**The change in volume per atom, maximum gap near the Fermi level and distance to the site's neighbours of point defects in crystals that contain oxygen**

For 14 point defects in crystals that contain oxygen, the change in volume per atom, maximum gap near the Fermi level and distance to the site's neighbours were calculated with PBE using GPAW, and the results are collected in the table below.

```
crystal    crystal structure                      defect  change in volume (%)  max. gap near the Fermi level (eV)  mean distance to neighbours (Å)
ZrSO                  P4/nmm  Se-doped, cell of 24 atoms                   1.2                                0.76                           2.9494
TiO2                  P6_222                    16.7% Br                  15.8                                3.24                           2.5479
CaCeZr2O7               Imma  La-doped, cell of 44 atoms                   3.5                                0.99                           2.4551
Al3BiO6                   R3  Ge-doped, cell of 40 atoms                  -1.7                                1.58                           2.2024
BaSrTi2O6                R3m                     16.7% F                   1.1                                2.07                           2.1898
GeSnO4                  Cmmm  Bi-doped, cell of 24 atoms                   6.7                                0.50                           2.1833
HfO2                  P2_1/c                      25% Ta                  -1.5                                3.25                           2.1248
GeO2                  P3_221                    11.1% In                   3.8                                2.71                           2.0492
YMn2O4                  C2/c                      25% Fe                  -1.3                                0.39                           2.0174
HfSiO4                 F-43m  In-doped, cell of 24 atoms                   8.2                                4.21                           2.0103
TiSiO4                   I-4  Ag-doped, cell of 24 atoms                  -5.8                                2.40                           1.9749
AlCo2O4                 Imma  Zn-doped, cell of 28 atoms                   0.3                                0.43                           1.9662
Cu2O                   Pn-3m                      25% Mg                   6.9                                0.54                           1.9439
In2Ge2O7                C2/m                     7.14% N                  -0.5                                0.88                           1.8569
```

Among these crystals, the change in volume per atom is largest for TiO2 with 16.7% Br (15.8 %) and smallest for Ag-doped TiSiO4 (-5.8 %). There is no evident relation in this table between the change in volume per atom of a crystal and its distance to the site's neighbours.